Calculated band gap and effective electron mass of crystals that contain lithium

Calculations with PBEsol in VASP 6.6.1 gave the band gap and effective electron mass of 16 crystals that contain lithium. The table shows the results.

```
crystal       structure  band gap (eV)  electron mass (mₑ)
LiLa4GaO8          C2/m          2.640                0.85
LiAlTe2             R3m          0.357                0.14
NaLiH2S2             Pm          3.225                0.48
K2Li8NbSbO10         P1          3.618                0.83
Li2IBr              R3m          3.943                0.38
Li2AlBS4            I-4          2.881                0.44
KLiTe          P6_3/mmc          2.368                0.25
Li2AlInS4           I-4          2.890                0.36
RbNaLi2O2        Pmn2_1          1.639                0.45
Li12Ga4SO11        Amm2          1.759                0.50
Li6NbAsO8            P2          3.200                1.42
LiAg7O4            C2/m          0.512                1.45
LiAgS              Cmcm          1.655                0.34
Li2ZnGeO4          C2/m          2.602                0.40
LiHgAs3O6            R3          2.057                0.84
LiCo2CuO4          C2/m          0.566                0.66
```

- We find no clear link between the effective electron mass and the band gap here.
- The smallest effective electron mass belongs to LiAlTe2 (0.14 mₑ). The largest belongs to LiAg7O4 (1.45 mₑ).
- The 9 crystals that contain oxygen have a mean effective electron mass of 0.82 mₑ. The others have a mean of 0.34 mₑ.
- The effective electron mass of K2Li8NbSbO10 (0.83 mₑ) is close to that of LiHgAs3O6 (0.84 mₑ). The band gap is not. It is 3.618 eV for K2Li8NbSbO10 and 2.057 eV for LiHgAs3O6.